In the following table, 14 crystals that contain silicon are compared by their longitudinal speed of sound, transverse speed of sound and shear modulus. These values come from calculations with PBEsol in VASP.

| crystal | structure | longitudinal speed of sound (km/s) | transverse speed of sound (km/s) | shear modulus (GPa) |
|---|---|---|---|---|
| W3Si4Ge2 | C2/m | 6.5 | 4.11 | 181.9 |
| Ta2MoSi6 | C222 | 7.0 | 4.31 | 153.6 |
| CdSiO3 | R-3c | 7.8 | 4.26 | 123.0 |
| ScZrNi4Si4 | Cmmm | 6.8 | 3.64 | 78.9 |
| SiGePb2O8 | Cmm2 | 5.9 | 3.12 | 77.5 |
| Nb2SiS | P6_3/mmc | 6.5 | 3.33 | 71.5 |
| YSi | Cmcm | 6.4 | 3.84 | 68.1 |
| Zn2Si2AsP3 | C2 | 6.4 | 3.71 | 52.4 |
| CoSiGe | P4/nmm | 5.8 | 2.82 | 51.8 |
| TiSiS4 | I4_1/amd | 7.2 | 3.91 | 46.0 |
| Mg8Si3Ge | Pm-3m | 7.1 | 4.38 | 44.0 |
| Mg3SiGe2P3N3 | P31m | 6.6 | 3.60 | 41.8 |
| SiGePb6O2 | P4/mmm | 3.1 | 1.52 | 22.2 |
| SiGeSb2O | Cc | 2.9 | 1.78 | 16.0 |

Among these crystals, the longitudinal speed of sound is highest for CdSiO3 (7.8 km/s) and lowest for SiGeSb2O (2.9 km/s). There is a general tendency for the longitudinal speed of sound and the transverse speed of sound to rise together, so a higher longitudinal speed of sound usually comes with a higher transverse speed of sound. An exception is Mg3SiGe2P3N3: its longitudinal speed of sound is higher than that of YSi (6.6 km/s against 6.4 km/s), yet its transverse speed of sound is lower (3.60 km/s against 3.84 km/s). If the table is split, the 4 crystals that contain oxygen give a mean longitudinal speed of sound of 4.9 km/s, and the remaining crystals give 6.6 km/s.